# Shear modulus, maximum zone-centre phonon frequency without LO shift and mean nearest-neighbour distance of crystals of space group Imm2

This table holds the shear modulus, maximum zone-centre phonon frequency without LO shift and mean nearest-neighbour distance of 11 crystals of space group Imm2. The numbers come from PET-MAD-S 1.6 calculations run in UPET.

| crystal | shear modulus (GPa) | max. phonon at Γ, no LO shift (cm⁻¹) | mean nearest-neighbour distance (Å) |
|---|---|---|---|
| Zr3Sn3N8 | 94.22 | 793.40 | 2.1160 |
| Ta2NbN3 | 216.19 | 715.78 | 2.2117 |
| Al2Ga3As3N2 | 57.86 | 698.01 | 2.1000 |
| Al2BAsP2 | 61.30 | 628.23 | 2.2340 |
| Al2GaP3 | 48.09 | 437.77 | 2.3667 |
| TaNb5P6 | 99.20 | 382.96 | 2.5388 |
| TaNbAsP | 97.04 | 356.02 | 2.5497 |
| Ga2InAsP2 | 39.84 | 349.33 | 2.4234 |
| SrAl2Ga2 | 27.08 | 331.01 | 2.7435 |
| ZnCd4Se5 | 17.46 | 208.14 | 2.5739 |
| GaInTlSb3 | 20.82 | 201.82 | 2.7697 |

Compare the maximum zone-centre phonon frequency without LO shift and mean nearest-neighbour distance columns. Mostly, where the maximum zone-centre phonon frequency without LO shift is higher, the mean nearest-neighbour distance is smaller. Compare Zr3Sn3N8 (maximum zone-centre phonon frequency without LO shift 793.40 cm⁻¹, mean nearest-neighbour distance 2.1160 Å) with Al2Ga3As3N2 (maximum zone-centre phonon frequency without LO shift 698.01 cm⁻¹, mean nearest-neighbour distance 2.1000 Å). Zr3Sn3N8 has the higher maximum zone-centre phonon frequency without LO shift, yet the larger mean nearest-neighbour distance.

Some of these crystals are known only on paper. These calculations do not tell us which ones can be made.